For 8 crystals of three elements, the effective electron mass and effective hole mass were calculated at the LDA level using GPAW. The results are collected in the following table. The crystal structures were relaxed beforehand with PBEsol. The mean atomic mass follows from the formula alone and is not computed.

| crystal | electron mass (mₑ) | hole mass (mₑ) | mean atomic mass (u) |
|---|---|---|---|
| SnSiO4 (Cmmm) | 0.276 | 1.340 | 35 |
| ZrSnO3 (P4mm) | 0.341 | 0.508 | 52 |
| MgWO4 (I4_1/amd) | 1.588 | 3.087 | 45 |
| GeSnO4 (Cmmm) | 0.185 | 1.337 | 43 |
| SiGeO4 (Cmmm) | 0.350 | 1.265 | 27 |
| Cs2PtCl6 (Fm-3m) | 0.784 | 3.226 | 75 |
| ZnHgS2 (P3m1) | 0.055 | 0.146 | 83 |
| Tl2SnSe3 (P-1) | 0.246 | 0.326 | 127 |

The largest effective hole mass in the table belongs to Cs2PtCl6, with 3.226 mₑ. The smallest belongs to ZnHgS2, with 0.146 mₑ. A larger effective hole mass mostly goes with a larger effective electron mass in this table. Compare SnSiO4 and SiGeO4: the effective hole mass is 1.340 mₑ for SnSiO4 and 1.265 mₑ for SiGeO4, so SnSiO4 has the larger effective hole mass. Its effective electron mass, however, is smaller: 0.276 mₑ against 0.350 mₑ.